# Minimum direct gaps of crystals that contain titanium: calculated values

The following table covers 14 crystals that contain titanium. The minimum direct gaps given there were calculated in VASP with r2SCAN. Before these calculations, the structures were relaxed with PBEsol. The mean atomic mass follows from the formula alone and was not calculated.

```
crystal            mean atomic mass (u)  minimum direct gap (eV)
Sr2TiSnO6 (Amm2)                   43.8                    3.372
Hf2TiGeO8 (P-42m)                  50.5                    3.306
Mg2ZrTiO6 (I4/m)                   28.4                    3.296
Sr2HfTiO6 (C2/m)                   49.8                    3.204
TiSnPb2O6 (I4mm)                   67.7                    3.095
HfTiPb2O6 (Pmm2)                   73.7                    2.746
TiSiGeN4 (Pm)                      29.2                    2.696
TiO2 (P2_1/c)                      26.6                    2.674
BaSrTi2O6 (Pmm2)                   41.7                    2.616
Sr2TiO4 (I4/mmm)                   41.0                    2.612
KLaTi2O6 (Pmm2)                    37.0                    2.469
Ba3ZrTi2O9 (P4mm)                  49.5                    2.455
KLaTi2O6 (I-42m)                   37.0                    2.418
HfTiO4 (R-3m)                      48.4                    2.213
```

I see no clear relation between the mean atomic mass and the minimum direct gap in this table. For Sr2HfTiO6 and Ba3ZrTi2O9, the mean atomic mass hardly differs (49.8 u against 49.5 u), while the minimum direct gap differs clearly (3.204 eV against 2.455 eV). The minimum direct gap ranges from 2.213 eV for HfTiO4 to 3.372 eV for Sr2TiSnO6.